**Band gap and birefringence across crystals of space group P4/mmm**

The table below lists the band gap and birefringence of 8 crystals of space group P4/mmm, calculated with PBEsol in VASP.

| crystal | band gap (eV) | birefringence, extraordinary less ordinary index |
|---|---|---|
| CsTlF2 | 2.923 | -0.005 |
| CsN3 | 3.822 | 0.401 |
| CsAlF4 | 7.083 | -0.028 |
| ScTlF4 | 4.418 | -0.026 |
| SnPbF4 | 3.162 | -0.002 |
| BaNa4S2Cl2 | 2.224 | 0.129 |
| CsRbIBr | 3.823 | -0.008 |
| RbNaF2 | 4.747 | -0.006 |

At 0.401, the birefringence of CsN3 is the highest listed, whereas that of CsAlF4, at -0.028, is the lowest. As a rule, though with exceptions, a crystal whose birefringence is higher has a smaller band gap. Not every pair follows it, however. For CsN3 the birefringence is 0.401 and for CsTlF2 it is -0.005, so CsN3 has the higher birefringence, but its band gap of 3.822 eV is larger than the 2.923 eV found for CsTlF2. The 5 crystals that contain fluorine have a mean birefringence of -0.013, while the remaining ones average 0.174.